**Shear modulus, lattice parameter c and elastic constant C12 of crystals with the wurtzite structure**

The table below collects the shear modulus, lattice parameter c and elastic constant C12 for 7 crystals with the wurtzite structure, computed with AM05 in VASP 6.6.1.

```
crystal  shear modulus (GPa)   c (Å)  C12 (GPa)
AlSb                    28.5  7.1683       35.4
MgS                     18.6  6.4387       47.9
CdS                     18.5  6.7418       49.3
GaN                    109.3  5.1796      123.9
AlN                    119.7  4.9801      137.3
GaP                     53.2  6.3178       51.3
ZnS                     34.6  6.2237       55.7
```

Most of the time, the crystal with the higher shear modulus is the one with the smaller lattice parameter c. One exception is AlSb against MgS: AlSb has the higher shear modulus (28.5 GPa against 18.6 GPa), yet its lattice parameter c is larger, 7.1683 Å against 6.4387 Å.